We calculated the maximum shift of a host atom and gap between filled and empty levels of 12 point defects in crystals that contain germanium with PBE, using VASP. The results are given in the table.

| crystal | crystal structure | defect | max. shift of a host atom (Å) | gap between filled and empty levels (eV) |
|---|---|---|---|---|
| LiGeBO4 | I-4 | Cu interstitial, cell of 36 atoms | 0.07 | 0.000 |
| Ge3N4 | I-43d | H interstitial, cell of 29 atoms | 0.11 | 0.000 |
| Si2Ge3SnN8 | Pm | N vacancy (site 4 of 8), cell of 27 atoms | 0.91 | 0.000 |
| Li2GeTeO6 | R3 | Te-on-Li antisite (3-fold site), cell of 40 atoms | 0.31 | 0.000 |
| GeSnO4 | I-4m2 | Ge vacancy, cell of 29 atoms | 0.80 | 0.919 |
| TiGeO4 | Cmmm | O vacancy (next to 1 Ge and 2 Ti), cell of 23 atoms | 0.70 | 1.101 |
| GeSe2 | I-42d | Ge vacancy, cell of 23 atoms | 0.91 | 1.295 |
| Zr2SiGeO8 | Cmm2 | O vacancy (site 2 of 4), cell of 23 atoms | 0.38 | 1.807 |
| SiGe2SnO8 | Cmm2 | O vacancy (next to 1 Ge, 1 O, 1 Si and 1 Sn), cell of 23 atoms | 0.77 | 1.899 |
| ZrHfGe2O8 | I-4 | O vacancy (site 2 of 2), cell of 23 atoms | 0.32 | 2.627 |
| SiGeO4 | Cmmm | Si-on-Ge antisite, cell of 24 atoms | 0.09 | 2.771 |
| La2MgGeO6 | Pmm2 | O vacancy (site 1 of 5), cell of 29 atoms | 0.68 | 2.963 |

The gap between filled and empty levels shows no clear trend with the maximum shift of a host atom. Averaged over the 3 crystals that contain tin, the maximum shift of a host atom is 0.83 Å. The other crystals average 0.40 Å.